Calculations with PBE, run in VASP, supplied the basal-plane Drude plasma energy and minimum optical phonon frequency of the 8 crystals of space group R-3m collected in the table below.

| crystal | basal-plane Drude plasma energy (eV) | min. optical phonon at Γ (cm⁻¹) |
|---|---|---|
| AlCu | 7.4 | 164 |
| TaNbC2 | 7.3 | 95 |
| FePd | 6.6 | 110 |
| Al2PN | 6.1 | 187 |
| HfTiB2 | 6.0 | 209 |
| AlCo | 5.4 | 203 |
| Ti2N | 4.1 | 222 |
| CoPtSe2 | 3.8 | 77 |

Of all the crystals listed, Ti2N has the highest minimum optical phonon frequency, namely 222 cm⁻¹, and CoPtSe2 the lowest, namely 77 cm⁻¹. Knowing the minimum optical phonon frequency of a crystal here says little about its basal-plane Drude plasma energy, as the two do not follow each other in any clear way.